Here we summarize PBEsol calculations in GPAW of the density of states near the Fermi level and formation energy for 13 crystals of space group Imm2 that contain selenium. The mean atomic mass is not a result of the calculations. It follows directly from the formula.

```
crystal      DOS within 0.2 eV of the Fermi level (states/eV per atom)  mean atomic mass (u)  formation energy (eV/atom)
Ti2SeS                                                            0.19                 51.69                       -1.42
Cu2GeSe3                                                          0.15                 72.77                       -0.23
Cd2SnSeS2                                                         0.15                 81.10                       -0.49
BiP3Te4Se2                                                        0.54                 97.02                        0.13
ScSbTe2Se                                                         0.44                100.18                       -0.47
Cd2SnTeSe2                                                        0.23                104.85                       -0.39
GaSbTe2Se                                                         0.35                105.13                       -0.12
PtGe2Te2Se                                                        0.37                112.42                       -0.04
Ta2SeC                                                            0.18                113.22                       -0.42
InSbTe2Se                                                         0.42                114.15                       -0.15
BiSb3Te4Se2                                                       0.60                124.26                       -0.02
BiSbTe2Se                                                         0.65                132.98                       -0.05
Hg2SnTeSe2                                                        0.30                134.24                       -0.23
```

In this table, BiP3Te4Se2 has the highest formation energy, at 0.13 eV/atom, and Ti2SeS the lowest, at -1.42 eV/atom. On the whole, a higher formation energy goes with a higher density of states near the Fermi level, but not in every case. The trend does not hold for Cu2GeSe3 and ScSbTe2Se. With -0.23 eV/atom against -0.47 eV/atom, Cu2GeSe3 has the higher formation energy, and still its density of states near the Fermi level, at 0.15 states/eV per atom, is lower than that of ScSbTe2Se, at 0.44 states/eV per atom.